## Computed band gap and effective hole mass across crystals that contain magnesium

The table below lists the band gap and effective hole mass of 12 crystals that contain magnesium. I calculate all values with optB88-vdW in SIESTA 5.4.2.

| crystal | structure | band gap (eV) | hole mass (mₑ) |
|---|---|---|---|
| MgCdHF3 | Cmcm | 4.3 | 2.215 |
| Mg2SiGeN4 | Pc | 3.2 | 1.596 |
| MgHgHF3 | Cmcm | 3.1 | 1.868 |
| Mg7Se3S4 | R3m | 2.8 | 0.795 |
| Mg4CdSe2S3 | R3m | 2.2 | 0.627 |
| Mg2Zn2SeS3 | Amm2 | 2.2 | 0.507 |
| Mg2CdO3 | Immm | 1.7 | 1.276 |
| Mg2GeSnN4 | Pc | 1.6 | 0.489 |
| Mg2Zn3O5 | Imm2 | 1.6 | 1.232 |
| Mg3Si2GeP3N3 | P31m | 1.6 | 0.404 |
| Mg3SiGe2P3N3 | P31m | 1.4 | 0.358 |
| La2MgP2Te | P-6m2 | 1.3 | 0.540 |

Crystals with a larger band gap mostly have a larger effective hole mass as well, though not without exception. Mg2Zn2SeS3 and Mg2Zn3O5 go against this: Mg2Zn2SeS3 has the larger band gap (2.2 eV against 1.6 eV), yet its effective hole mass is smaller, 0.507 mₑ against 1.232 mₑ.

Of all the crystals here, MgCdHF3 comes out with the largest effective hole mass (2.215 mₑ), while Mg3SiGe2P3N3 has the smallest (0.358 mₑ). The mean effective hole mass is 0.434 mₑ among the crystals that contain phosphorus (there are 3) and 1.178 mₑ among the others.